### Computed values of longitudinal speed of sound, effective electron mass and estimated Vickers hardness for crystals of space group P-43m

The table below lists the longitudinal speed of sound, effective electron mass and estimated Vickers hardness of 11 crystals of space group P-43m, as calculated with PBEsol in VASP 6.6.1.

| crystal | longitudinal speed of sound (km/s) | electron mass (mₑ) | estimated Vickers hardness (GPa) |
|---|---|---|---|
| GaB3N4 | 11.75 | 0.50 | 36 |
| B4AsN3 | 11.63 | 0.30 | 36 |
| B4AsP3 | 10.03 | 0.37 | 23 |
| B4SbP3 | 8.86 | 0.29 | 20 |
| B4As3P | 8.32 | 0.30 | 20 |
| Ga3BP4 | 6.78 | 0.28 | 10 |
| Si5Ge3 | 6.75 | 0.31 | 9 |
| B4Sb3P | 6.60 | 0.32 | 15 |
| Si3Ge5 | 5.95 | 0.10 | 8 |
| Ga4AsP3 | 5.75 | 0.27 | 8 |
| Ga3AlAs4 | 5.08 | 0.05 | 6 |

Of all the entries, GaB3N4 shows the largest effective electron mass (0.50 mₑ) and Ga3AlAs4 the smallest (0.05 mₑ). A higher estimated Vickers hardness is usually accompanied by a larger effective electron mass in this table. An exception is B4SbP3 compared with Si5Ge3. Its estimated Vickers hardness is higher: 20 GPa versus 9 GPa. Its effective electron mass is smaller: 0.29 mₑ versus 0.31 mₑ. Averaged over the 7 crystals that contain boron, the effective electron mass is 0.34 mₑ. For the remaining crystals the average is 0.18 mₑ.